VASP was used with SCAN to calculate the minimum direct gap and mean nearest-neighbour distance of 9 crystals that contain gallium. The table gives the results. Calculations of this kind do not show whether all these crystals can be made. Some exist only on paper.

```
crystal	minimum direct gap (eV)	mean nearest-neighbour distance (Å)
Al3GaB2N6 (P3m1)	4.072	1.72
VGaFe2 (Heusler)	0.603	2.44
GaCuO2 (R-3m)	2.177	1.89
Ga2AsP (P-4m2)	1.363	2.39
Al2GaAs3 (I-4m2)	1.622	2.45
ScGaN2 (P-4m2)	3.104	2.01
Al2GaAsP2 (I-4m2)	1.993	2.38
Al3GaSb4 (P-4m2)	1.037	2.67
AlGaIn2N4 (I-4)	1.327	1.97
```

The minimum direct gap tends to fall as the mean nearest-neighbour distance rises. It is mostly smaller where the mean nearest-neighbour distance is larger. Check Al2GaAs3 and AlGaIn2N4 for yourself. Al2GaAs3 has the larger mean nearest-neighbour distance (2.45 Å, against 1.97 Å for AlGaIn2N4), yet its minimum direct gap (1.622 eV) is larger than that of AlGaIn2N4 (1.327 eV). The mean nearest-neighbour distance is largest for Al3GaSb4 and smallest for Al3GaB2N6. The values are 2.67 Å and 1.72 Å.